This brief covers 9 crystals of the Cu3Au type that contain gold. Their elastic constant C44 and lattice parameter a, as listed in the table, were calculated with EAM in LAMMPS 22 Jul 2025.

<table>
<tr><th>crystal</th><th>C44 (GPa)</th><th>a (Å)</th></tr>
<tr><td>AuPd3</td><td>61</td><td>3.94</td></tr>
<tr><td>Au3Pd</td><td>50</td><td>4.03</td></tr>
<tr><td>Ni3Au</td><td>73</td><td>3.67</td></tr>
<tr><td>Ag3Au</td><td>52</td><td>4.07</td></tr>
<tr><td>AuPt3</td><td>58</td><td>4.01</td></tr>
<tr><td>Cu3Au</td><td>47</td><td>3.75</td></tr>
<tr><td>Au3Pb</td><td>28</td><td>4.31</td></tr>
<tr><td>NiAu3</td><td>57</td><td>3.97</td></tr>
<tr><td>MgAu3</td><td>45</td><td>4.13</td></tr>
</table>

In terms of lattice parameter a, Au3Pb (4.31 Å) and Ni3Au (3.67 Å) mark the two ends of the range. A larger lattice parameter a is, for the most part, accompanied by a lower elastic constant C44. The tendency does not hold for AuPt3 compared with Cu3Au. Although the lattice parameter a of AuPt3 is larger, 4.01 Å as opposed to 3.75 Å, its elastic constant C44 of 58 GPa is higher than the 47 GPa of Cu3Au.